**Worked example: Young's modulus, mean nearest-neighbour distance and bulk modulus of crystals of space group Cmcm that contain oxygen**

This table gives calculated values of Young's modulus, mean nearest-neighbour distance and bulk modulus for 8 crystals of space group Cmcm that contain oxygen. The calculations were done with PET-OMat-S in UPET 0.3.1. The mean atomic mass is fixed by the formula alone, so it does not depend on the calculations.

| crystal | Young's modulus (GPa) | mean nearest-neighbour distance (Å) | mean atomic mass (u) | bulk modulus (GPa) |
|---|---|---|---|---|
| Li2FeO4 | 59 | 1.7649 | 19.1 | 51 |
| NaMgVO4 | 107 | 1.8520 | 23.2 | 82 |
| NaVZnO4 | 52 | 1.8491 | 29.0 | 73 |
| FeAsO4 | 130 | 1.7576 | 32.5 | 85 |
| NiMoO4 | 101 | 1.8171 | 36.4 | 65 |
| TaFeO4 | 112 | 1.8801 | 50.1 | 83 |
| BaNiSeO | 69 | 2.3408 | 72.7 | 47 |
| BaCoSeO | 65 | 2.3499 | 72.8 | 47 |

In most cases, a crystal whose bulk modulus is higher also has a higher Young's modulus. Not every pair follows this. The Young's modulus of NaVZnO4 (52 GPa) is lower than that of BaNiSeO (69 GPa), even though NaVZnO4 has a higher bulk modulus, 73 GPa against 47 GPa.